**Results for crystals of three elements: static permittivity, birefringence, band gap and refractive index**

The table lists static permittivity, birefringence, band gap and refractive index for 8 crystals of three elements, calculated with r2SCAN in the unnamed code.

\begin{tabular}{lrrrrr}
\hline
crystal & structure & static relative permittivity & birefringence, extraordinary less ordinary index & band gap (eV) & long-wavelength refractive index \\
\hline
ZnBe3Te4 & P-43m & 8.8 & 0.00 & 2.258 & 2.668 \\
AlAgS2 & P6\_3/mmc & 9.4 & 0.25 & 2.116 & 2.521 \\
AlAgO2 & P6\_3/mmc & 10.0 & -0.10 & 1.903 & 2.305 \\
LaAlO3 & R-3c & 26.8 & -0.01 & 4.386 & 2.097 \\
LuBO3 & R-3c & 11.8 & -0.08 & 5.749 & 1.806 \\
Rb2PtCl6 & Fm-3m & 5.6 & 0.00 & 2.142 & 1.762 \\
RbReO4 & I4\_1/a & 4.8 & 0.03 & 4.738 & 1.602 \\
Li2SiF6 & P321 & 6.1 & -0.01 & 9.581 & 1.389 \\
\hline
\end{tabular}

On the whole, refractive index decreases as band gap increases. Entries with a larger band gap mostly show a lower refractive index. Compare ZnBe3Te4 (band gap 2.258 eV, refractive index 2.668) with AlAgO2 (band gap 1.903 eV, refractive index 2.305). Here the crystal with the larger band gap has the higher refractive index. A close match in band gap between AlAgS2 and Rb2PtCl6 (2.116 eV, 2.142 eV) is accompanied by a clear difference in refractive index (2.521, 1.762).